Calculated distance to the site's neighbours and change in volume per atom of iodine-doped crystals

This table contains 10 iodine-doped crystals. Their distance to the site's neighbours and change in volume per atom were not taken from experiment but calculated with HSE06 in the unnamed code.

```
crystal     crystal structure                     defect  mean distance to neighbours (Å)  change in volume (%)
In2S3                    R-3c  I-doped, cell of 30 atoms                           3.1778                 5.100
ZnHg3Se2S2               Pmm2  I-doped, cell of 32 atoms                           3.0603                 3.518
Cu3AsS4                 I-42m  I-doped, cell of 32 atoms                           2.6970                 3.446
V5S4                     I4/m  I-doped, cell of 27 atoms                           2.6511                 2.788
GeSe2                   I-42d  I-doped, cell of 48 atoms                           2.6916                 2.466
TiSe                NiAs type  I-doped, cell of 36 atoms                           2.8137                 2.112
BaScCuSe3                Cmcm  I-doped, cell of 36 atoms                           2.8618                 2.013
SnS2                    Fd-3m  I-doped, cell of 48 atoms                           3.0092                 1.335
Ti5Se4                   I4/m  I-doped, cell of 27 atoms                           2.7691                 1.292
PdTe                NiAs type  I-doped, cell of 32 atoms                           2.9112                 0.752
```

In this table, the change in volume per atom does not follow the distance to the site's neighbours in any clear way. A mean change in volume per atom of 3.237 % is obtained for the 5 crystals that contain sulfur, compared with 1.727 % for the others.